Calculated layer spacing, mean nearest-neighbour distance and energy above the bulk of sheets that contain tellurium

For 6 sheets that contain tellurium, the layer spacing, mean nearest-neighbour distance and energy above the bulk given below were obtained from PBE+D3 calculations performed with VASP 6.6.1.

```
crystal       form  layer spacing (Å)  mean nearest-neighbour distance (Å)  energy above the bulk (J/m²)
Bi2Te3    2 layers              10.19                                3.112                         0.358
BiSbTe3   2 layers              10.15                                3.073                         0.367
Bi2Te2Se  3 layers              10.09                                3.068                         0.338
Sb2TeSe2  3 layers               9.77                                2.922                         0.392
BiTeCl    2 layers               6.32                                2.981                         0.310
Cu2TeS    2 layers               5.59                                2.376                         0.810
```

The mean nearest-neighbour distance ranges from 2.376 Å for Cu2TeS to 3.112 Å for Bi2Te3. The layer spacing tends to be larger where the mean nearest-neighbour distance is larger, although the trend is not strict. An exception is BiTeCl: its mean nearest-neighbour distance (2.981 Å) is larger than that of Sb2TeSe2 (2.922 Å), yet its layer spacing (6.32 Å) is smaller than that of Sb2TeSe2 (9.77 Å).